## Table of densities of states near the Fermi level for crystals of space group Pm

For 7 crystals of space group Pm the calculated densities of states near the Fermi level are given below. The calculations used PBE and were run in FLEUR. The structures used here come from earlier relaxations with PBEsol. The mean atomic masses were worked out from the formulas alone.

| crystal | mean atomic mass (u) | DOS within 0.2 eV of the Fermi level (states/eV per atom) |
|---|---|---|
| Ni3PdSi4 | 49 | 0.286 |
| Al3Ni2Cu | 44 | 0.424 |
| Ni3PdSn4 | 95 | 0.284 |
| TiCo2IrSi4 | 59 | 0.707 |
| Ni3PdGe4 | 72 | 0.287 |
| NiIr3Si2Ge2 | 105 | 0.274 |
| Al5Co3 | 39 | 0.637 |

Broadly, a higher density of states near the Fermi level comes with a lower mean atomic mass in this table, although the pattern is not strict. Compare TiCo2IrSi4 and Al3Ni2Cu: density of states near the Fermi level 0.707 states/eV per atom and 0.424 states/eV per atom, mean atomic mass 59 u and 44 u. Here the crystal with the higher density of states near the Fermi level has the higher mean atomic mass, against the trend. The density of states near the Fermi level is highest for TiCo2IrSi4, with 0.707 states/eV per atom, and lowest for NiIr3Si2Ge2, with 0.274 states/eV per atom. Taking the 3 crystals that contain palladium separately, their mean density of states near the Fermi level comes to 0.286 states/eV per atom, while the others average 0.510 states/eV per atom.